**Calculated values of minimum optical phonon frequency, density of states near the Fermi level, volume per atom and maximum zone-centre phonon frequency without LO shift for crystals with the Heusler structure**

In the following table you will find 10 crystals with the Heusler structure together with their minimum optical phonon frequency, density of states near the Fermi level, volume per atom and maximum zone-centre phonon frequency without LO shift. All of these numbers were calculated with r2SCAN in GPAW.

```json
[
  {"crystal": "LiSnPb2", "min. optical phonon at Γ (cm⁻¹)": 47, "DOS within 0.2 eV of the Fermi level (states/eV per atom)": 0.53, "volume per atom (Å³)": 26.983, "max. phonon at Γ, no LO shift (cm⁻¹)": 142},
  {"crystal": "NaLi2Pb", "min. optical phonon at Γ (cm⁻¹)": 132, "DOS within 0.2 eV of the Fermi level (states/eV per atom)": 0.42, "volume per atom (Å³)": 21.368, "max. phonon at Γ, no LO shift (cm⁻¹)": 279},
  {"crystal": "YInAu2", "min. optical phonon at Γ (cm⁻¹)": 68, "DOS within 0.2 eV of the Fermi level (states/eV per atom)": 0.39, "volume per atom (Å³)": 20.994, "max. phonon at Γ, no LO shift (cm⁻¹)": 149},
  {"crystal": "Li2MgPb", "min. optical phonon at Γ (cm⁻¹)": 127, "DOS within 0.2 eV of the Fermi level (states/eV per atom)": 0.22, "volume per atom (Å³)": 19.471, "max. phonon at Γ, no LO shift (cm⁻¹)": 322},
  {"crystal": "ScCdAg2", "min. optical phonon at Γ (cm⁻¹)": 95, "DOS within 0.2 eV of the Fermi level (states/eV per atom)": 0.60, "volume per atom (Å³)": 18.899, "max. phonon at Γ, no LO shift (cm⁻¹)": 201},
  {"crystal": "LiMg2Pt", "min. optical phonon at Γ (cm⁻¹)": 159, "DOS within 0.2 eV of the Fermi level (states/eV per atom)": 0.35, "volume per atom (Å³)": 16.344, "max. phonon at Γ, no LO shift (cm⁻¹)": 369},
  {"crystal": "LiCdPd2", "min. optical phonon at Γ (cm⁻¹)": 121, "DOS within 0.2 eV of the Fermi level (states/eV per atom)": 0.18, "volume per atom (Å³)": 15.491, "max. phonon at Γ, no LO shift (cm⁻¹)": 329},
  {"crystal": "MnAlCu2", "min. optical phonon at Γ (cm⁻¹)": 151, "DOS within 0.2 eV of the Fermi level (states/eV per atom)": 0.31, "volume per atom (Å³)": 13.007, "max. phonon at Γ, no LO shift (cm⁻¹)": 281},
  {"crystal": "AlNi2W", "min. optical phonon at Γ (cm⁻¹)": 150, "DOS within 0.2 eV of the Fermi level (states/eV per atom)": 0.59, "volume per atom (Å³)": 12.645, "max. phonon at Γ, no LO shift (cm⁻¹)": 313},
  {"crystal": "AlFeCo2", "min. optical phonon at Γ (cm⁻¹)": 255, "DOS within 0.2 eV of the Fermi level (states/eV per atom)": 0.29, "volume per atom (Å³)": 11.404, "max. phonon at Γ, no LO shift (cm⁻¹)": 364}
]
```

As a tendency, the volume per atom falls as the minimum optical phonon frequency rises in this table. NaLi2Pb and ScCdAg2 go against this: with 132 cm⁻¹ against 95 cm⁻¹, NaLi2Pb has the higher minimum optical phonon frequency, while its volume per atom (21.368 Å³) is larger than that of ScCdAg2 (18.899 Å³).

The same kind of exception occurs with LiMg2Pt and AlNi2W. Although LiMg2Pt has a higher minimum optical phonon frequency (159 cm⁻¹, versus 150 cm⁻¹ for AlNi2W), its volume per atom is larger, namely 16.344 Å³ versus 12.645 Å³. Of the crystals in the table, 3 contain aluminium. Their mean volume per atom is 12.352 Å³, while the others average 19.936 Å³.